Crystals that contain oxygen, Debye temperature, elastic constant C13, band gap and elastic constant C44

Here are Debye temperature, elastic constant C13, band gap and elastic constant C44 for 18 crystals that contain oxygen. All values come from PBE calculations run in the unnamed plane-wave code.

| crystal | structure | elastic Debye temperature (K) | C13 (GPa) | band gap (eV) | C44 (GPa) |
|---|---|---|---|---|---|
| MgSiO3 | R-3 | 893 | 68.48 | 5.806 | 91.5 |
| AlPO4 | I-4 | 429 | 14.99 | 5.665 | 19.0 |
| LaSc2GaO6 | R3 | 500 | 85.90 | 4.296 | 59.9 |
| Sc2O3 | R-3c | 671 | 107.56 | 4.178 | 83.5 |
| NaReO4 | I4_1/a | 180 | 19.63 | 3.798 | 9.0 |
| ScAlGa2O6 | R3 | 641 | 107.08 | 3.727 | 77.5 |
| MgTiO3 | R-3 | 712 | 80.22 | 3.586 | 73.0 |
| LaYAl2O6 | P-3m1 | 488 | 136.70 | 3.417 | 112.8 |
| GeO2 | P3_221 | 343 | 23.84 | 3.220 | 33.2 |
| YScAlBiO6 | R3 | 457 | 91.29 | 2.650 | 60.5 |
| ZrTiPb2O6 | I4mm | 239 | 56.95 | 2.391 | 28.2 |
| Zr2GeSnO8 | I-42m | 468 | 107.03 | 2.289 | 33.2 |
| SnO2 | P3_121 | 154 | 10.25 | 1.903 | 7.9 |
| SnO2 | P3_221 | 154 | 10.29 | 1.903 | 7.9 |
| BaSr2Ti3O9 | P-3m1 | 638 | 92.28 | 1.814 | 102.8 |
| YTlO3 | R32 | 306 | 86.68 | 1.060 | 33.9 |
| TiNiO3 | R-3 | 609 | 112.64 | 1.046 | 78.8 |
| YCd4SbO4 | P4/mmm | 252 | 47.85 | 0.000 | 29.6 |

Splitting the table: the 3 crystals that contain tin average 259 K in Debye temperature, the rest 491 K. There is a general tendency for a higher Debye temperature to come with a higher elastic constant C44. MgTiO3 and LaYAl2O6 don't fit this. The Debye temperature of MgTiO3 is higher (712 K vs. 488 K), but its elastic constant C44 of 73.0 GPa is lower than the 112.8 GPa of LaYAl2O6.